Values of defect formation energy and outward shift of the neighbours across niobium vacancies in crystals that contain phosphorus

This table holds the defect formation energy and outward shift of the neighbours for 10 niobium vacancies in crystals that contain phosphorus. None of it is measured: the numbers were computed with PET-OMat-S, using UPET.

| crystal | crystal structure | defect | defect formation energy (eV) | mean outward shift of neighbours (Å) |
|---|---|---|---|---|
| Nb2PC | P6_3/mmc | Nb vacancy, cell of 31 atoms | 3.427 | 0.00 |
| NbPS | Immm | Nb vacancy, cell of 29 atoms | 3.109 | −0.01 |
| Nb4CoP | P4/mcc | Nb vacancy, cell of 23 atoms | 2.857 | −0.01 |
| NbP | I4_1md | Nb vacancy, cell of 35 atoms | 3.715 | −0.03 |
| Nb2AsP | Imm2 | Nb vacancy (next to 2 As and 4 P), cell of 35 atoms | 3.191 | −0.03 |
| Ta2Nb4AsP5 | Cm | Nb vacancy (site 2 of 4), cell of 35 atoms | 3.592 | −0.03 |
| TaNb2P3 | Cm | Nb vacancy (site 4 of 4), cell of 35 atoms | 3.654 | −0.04 |
| TaNbP2 | Imm2 | Nb vacancy, cell of 35 atoms | 3.775 | −0.04 |
| TaNb3AsP3 | Pmm2 | Nb vacancy (next to 4 As and 2 P), cell of 31 atoms | 3.053 | −0.07 |
| TaNb3P4 | Pm | Nb vacancy (site 2 of 3), cell of 31 atoms | 2.493 | −0.42 |

No crystal in the table has an outward shift of the neighbours above that of the Nb vacancy in Nb2PC (0.00 Å) or below that of the Nb vacancy in TaNb3P4 (−0.42 Å). Do not look for a trend between the outward shift of the neighbours and the defect formation energy here, because the table does not show one. Defects are neutral throughout, and each energy is for atoms exchanged with the pure elements.